In this exercise we work with 8 crystals that contain manganese, whose mean nearest-neighbour distance, maximum zone-centre phonon frequency without LO shift and maximum atomic spin moment were computed at the LDA level in GPAW.

| crystal | structure | mean nearest-neighbour distance (Å) | max. phonon at Γ, no LO shift (cm⁻¹) | max. spin moment of an atom (μB) |
|---|---|---|---|---|
| MnAu | CsCl type | 2.689 | 194 | 3.479 |
| MnPd | CsCl type | 2.626 | 217 | 3.644 |
| MnNiAg2 | P4/mmm | 2.629 | 222 | 3.563 |
| MnCrGe2 | Heusler | 2.516 | 233 | 1.468 |
| MnRh | CsCl type | 2.563 | 240 | 3.148 |
| MnCrGa2 | Heusler | 2.528 | 263 | 2.000 |
| MnCrAl2 | Heusler | 2.531 | 349 | 2.045 |
| MnAl | CsCl type | 2.499 | 353 | 1.690 |

At the top of the range stands MnAl, with a maximum zone-centre phonon frequency without LO shift of 353 cm⁻¹. At the bottom stands MnAu, with 194 cm⁻¹. If the rows are compared pairwise, the one with the higher maximum zone-centre phonon frequency without LO shift usually has the smaller mean nearest-neighbour distance. Against the tendency, MnCrAl2 combines a higher maximum zone-centre phonon frequency without LO shift than MnCrGe2 (349 cm⁻¹ against 233 cm⁻¹) with a mean nearest-neighbour distance that is larger (2.531 Å against 2.516 Å).